I ran PET-OMAD-S calculations in UPET for 8 crystals of space group P4/mmm, and the table gives their minimum optical phonon frequency, formation energy and maximum zone-centre phonon frequency without LO shift.

```json
[
  {"crystal": "Ga2CuIr", "min. optical phonon at Γ (cm⁻¹)": 96, "formation energy (eV/atom)": -0.232, "max. phonon at Γ, no LO shift (cm⁻¹)": 232.95},
  {"crystal": "Tl3I2Br", "min. optical phonon at Γ (cm⁻¹)": 14, "formation energy (eV/atom)": -0.750, "max. phonon at Γ, no LO shift (cm⁻¹)": 92.84},
  {"crystal": "InAg6Si", "min. optical phonon at Γ (cm⁻¹)": 67, "formation energy (eV/atom)": 0.040, "max. phonon at Γ, no LO shift (cm⁻¹)": 193.32},
  {"crystal": "IrRuSi2", "min. optical phonon at Γ (cm⁻¹)": 96, "formation energy (eV/atom)": -0.555, "max. phonon at Γ, no LO shift (cm⁻¹)": 426.46},
  {"crystal": "RbN3", "min. optical phonon at Γ (cm⁻¹)": 100, "formation energy (eV/atom)": -0.239, "max. phonon at Γ, no LO shift (cm⁻¹)": 2132.00},
  {"crystal": "Al2CuIr", "min. optical phonon at Γ (cm⁻¹)": 122, "formation energy (eV/atom)": -0.569, "max. phonon at Γ, no LO shift (cm⁻¹)": 392.16},
  {"crystal": "ZnAl7", "min. optical phonon at Γ (cm⁻¹)": 113, "formation energy (eV/atom)": 0.013, "max. phonon at Γ, no LO shift (cm⁻¹)": 303.15},
  {"crystal": "In2CuIr", "min. optical phonon at Γ (cm⁻¹)": 98, "formation energy (eV/atom)": 0.025, "max. phonon at Γ, no LO shift (cm⁻¹)": 197.68}
]
```

The maximum zone-centre phonon frequency without LO shift and the minimum optical phonon frequency tend to move together in this set: crystals with a higher maximum zone-centre phonon frequency without LO shift usually have a higher minimum optical phonon frequency. IrRuSi2 does not follow this: its maximum zone-centre phonon frequency without LO shift is higher than that of ZnAl7 (426.46 cm⁻¹ against 303.15 cm⁻¹), yet its minimum optical phonon frequency is lower (96 cm⁻¹ against 113 cm⁻¹).